### A table of films with (001) faces with minimum direct gap and ionisation energy

This table lists 8 films with (001) faces. For each one it gives the minimum direct gap and ionisation energy. All values were calculated with HSE06 in VASP. One thing to know: the crystal structures came from an earlier relaxation with PBE.

```json
[
  {"crystal": "ScN(001)", "crystal structure": "–", "film": "11 Å, Sc at the surface", "minimum direct gap (eV)": 1.0, "ionisation energy (eV)": 4.05},
  {"crystal": "PbTe(001)", "crystal structure": "rock salt", "film": "13.1 Å", "minimum direct gap (eV)": 1.6, "ionisation energy (eV)": 5.01},
  {"crystal": "CsGaS2(001)", "crystal structure": "C2/c", "film": "13.8 Å", "minimum direct gap (eV)": 3.7, "ionisation energy (eV)": 5.94},
  {"crystal": "Li2HIO(001)", "crystal structure": "Pnma", "film": "13.2 Å", "minimum direct gap (eV)": 4.8, "ionisation energy (eV)": 6.52},
  {"crystal": "CsI3(001)", "crystal structure": "Pnma", "film": "5.2 Å", "minimum direct gap (eV)": 3.1, "ionisation energy (eV)": 6.85},
  {"crystal": "SnO2(001)", "crystal structure": "rutile", "film": "9.7 Å", "minimum direct gap (eV)": 2.0, "ionisation energy (eV)": 7.77},
  {"crystal": "ZrSiO4(001)", "crystal structure": "I4_1/a", "film": "13.3 Å", "minimum direct gap (eV)": 5.8, "ionisation energy (eV)": 8.56},
  {"crystal": "SiO2(001)", "crystal structure": "P4_12_12", "film": "10.7 Å", "minimum direct gap (eV)": 5.4, "ionisation energy (eV)": 9.34}
]
```

The ionisation energy runs from 4.05 eV for ScN(001) up to 9.34 eV for SiO2(001). Put the ionisation energy next to the minimum direct gap. Mostly, when one goes up, so does the other. Here's an exception. The ionisation energy of SnO2(001), 7.77 eV, is higher than the 5.94 eV of CsGaS2(001). Even so, the minimum direct gap of SnO2(001) is smaller: 2.0 eV, where CsGaS2(001) has 3.7 eV. There are 4 crystals here that contain oxygen. On average their ionisation energy is 8.05 eV, against 5.46 eV for the remaining ones.